**Results for crystals that contain fluorine: band gaps**

This section turns to 10 crystals that contain fluorine, whose band gaps were computed with WC as implemented in FLEUR MaX-R8.1 and are listed in the table that follows. The geometries were not relaxed anew here, but taken from an earlier relaxation with PBEsol. Unlike the other columns, the mean atomic mass is not calculated but simply follows from the formula of each crystal.

```
crystal,band gap (eV),mean atomic mass (u)
LaLuF6 (P2/m),6.530,53.5
SrMgF4 (P4/mmm),5.814,31.3
NaF (P6_3/mmc),5.752,21.0
Cs2BrF (P4/mmm),4.425,91.2
SnF2 (fluorite),3.175,52.2
CdF2 (fluorite),2.957,50.1
CdF2 (rutile),2.808,50.1
TlSnF3 (cubic perovskite),0.341,76.0
RbAgF3 (I4/mcm),0.000,50.1
LaYCF (P3m1),0.000,64.7
```

No clear relation between the mean atomic mass and the band gap emerges from these results.